For 11 films with (11-20) faces, the minimum direct gap, ionisation energy and electron affinity were calculated with PBE0@PBE using GPAW 26.7.0, and the results are given below. A prior relaxation with PBE provided the crystal structures for these calculations.

```
crystal	crystal structure	film	minimum direct gap (eV)	ionisation energy (eV)	electron affinity (eV)
NaYF4(11-20)	R-3m	3.9 Å	9.494	10.5	1.10
AlH3(11-20)	R-3c	4.5 Å	4.897	7.5	2.62
AlGaB2N4(11-20)	P3m1	7.2 Å	4.062	6.3	2.24
CdS(11-20)	wurtzite	4.2 Å	3.977	7.2	3.25
Tl3ICl2(11-20)	P-6m2	6.9 Å	3.955	6.4	2.41
NaYS2(11-20)	R-3m	6.0 Å	3.642	5.6	1.95
BeCdTeSe(11-20)	P3m1	6.2 Å	3.429	6.6	3.17
AlAs(11-20)	wurtzite	8.1 Å	3.056	6.3	3.21
AlIn2AsP2(11-20)	P3m1	8.3 Å	2.691	6.1	3.39
Mg2PBr(11-20)	R3m	16.9 Å	2.255	5.9	3.66
InAlSb2(11-20)	R3m	6.8 Å	1.515	5.4	4.12
```

The minimum direct gap ranges from 1.515 eV for InAlSb2(11-20) to 9.494 eV for NaYF4(11-20). As a tendency, the minimum direct gap grows with the ionisation energy across these crystals. Against this tendency, BeCdTeSe(11-20) combines a higher ionisation energy than AlGaB2N4(11-20) (6.6 eV against 6.3 eV) with a minimum direct gap that is smaller (3.429 eV against 4.062 eV).